### Crystals that contain strontium: calculated band gaps

The table below lists the band gaps of 7 crystals that contain strontium, calculated with rSCAN in VASP. Structural relaxation was carried out separately, using PBE, before the properties were calculated. The mean atomic mass in the table is not a calculated result but follows directly from the chemical formula.

```
crystal        structure  mean atomic mass (u)  band gap (eV)
Sr2Cd5Pd5          P-6m2                105.78          0.000
Sr3SnO             Pm-3m                 79.51          0.000
Sr2PdO3             Immm                 54.94          0.477
Sr2NF               R-3m                 52.06          1.793
SrSnO3              Pnma                 50.87          2.243
SrMg2N2            P-3m1                 32.85          2.247
Na2Sr6BiSbO12        R-3                 49.75          2.378
```

There is a broad tendency for a larger band gap to go with a lower mean atomic mass. Compare Na2Sr6BiSbO12 with SrMg2N2: the former has the larger band gap, at 2.378 eV against 2.247 eV, but its mean atomic mass of 49.75 u is higher than the 32.85 u of SrMg2N2.